**Band gaps of crystals of space group Cmm2**

Calculations with TPSS in Quantum ESPRESSO give the band gaps for the 8 crystals of space group Cmm2 in the table below. The atomic positions and cell shapes come from an earlier relaxation with r2SCAN. We include the mean atomic mass for reference. It comes from the chemical formula, not from the calculations.

```
crystal        mean atomic mass (u)  band gap (eV)
TaW                           182.4           0.00
Mg3Zn3Cd2S8                    46.9           2.39
TaNbW2O8                       64.1           0.00
Mg3Zn2BeCd2S8                  43.4           2.58
Ba3ZrTi2O9                     49.5           2.38
WMo                           139.9           0.00
W3Mo5                         128.9           0.00
Mg3Be3Cd2S8                    36.3           3.05
```

The mean atomic mass and the band gap tend to move in opposite directions: crystals with a higher mean atomic mass usually have a smaller band gap. Averaged over the 4 crystals that contain tungsten, the band gap is 0.00 eV, compared with 2.60 eV for the remaining crystals. Some of these crystals exist only on paper, and calculations like these do not show which of them can be made.